## Calculated band gaps of crystals that contain calcium

For 12 crystals that contain calcium, band gaps were calculated with G0W0@LDA in ABINIT and are tabulated below. Prior to these runs, each structure was relaxed with PBEsol. Mean atomic masses come directly from the formulas, not from the calculations.

```
crystal	structure	mean atomic mass (u)	band gap (eV)
CaMg2Bi2	P-3m1	101.3	1.1
CaMg2As2	P-3m1	47.7	1.9
CaC2	I4/mmm	21.4	3.1
CaTiO3	cubic perovskite	27.2	3.5
CaSnO3	cubic perovskite	41.4	3.6
CaTiO3	P4mm	27.2	4.1
CaI2	Pnnm	98.0	5.5
CsCaI2Br	Pmmm	101.3	5.6
CaHfO3	cubic perovskite	53.3	5.6
CaO	rock salt	28.0	6.1
CaBr2	rutile	66.6	6.7
CaF2	fluorite	26.0	11.0
```

Across these crystals, the band gap says little about the mean atomic mass. CaF2 shows the largest band gap here (11.0 eV), while CaMg2Bi2 shows the smallest (1.1 eV).